For 6 crystals of space group Cmcm that contain oxygen we compute the density and volume per atom with HSE06, using VASP 6.6.1, and collect the results in the table below. The column of mean atomic masses follows from the formulas and owes nothing to the calculations.

| crystal | density (g/cm³) | volume per atom (Å³) | mean atomic mass (u) |
|---|---|---|---|
| MgGeO3 | 5.3 | 9.1 | 28.99 |
| MgSnO3 | 5.9 | 10.8 | 38.20 |
| MgSiO3 | 4.1 | 8.1 | 20.08 |
| BaNiO2 | 6.0 | 15.7 | 57.01 |
| SrNiO2 | 5.3 | 14.0 | 44.58 |
| Ba2ZrTiO6 | 6.2 | 13.6 | 50.97 |

The table shows a general tendency for the mean atomic mass to rise as the volume per atom rises. SrNiO2 and Ba2ZrTiO6 depart from the trend. With a volume per atom of 14.0 Å³, SrNiO2 exceeds Ba2ZrTiO6 (13.6 Å³), yet the mean atomic mass of SrNiO2, 44.58 u, is lower than that of Ba2ZrTiO6, 50.97 u. In the series MgSiO3 8.1 Å³, MgGeO3 9.1 Å³, MgSnO3 10.8 Å³, one element descends its group and the volume per atom climbs with every substitution. The 3 crystals that contain magnesium have a mean volume per atom of 9.3 Å³, the others one of 14.4 Å³.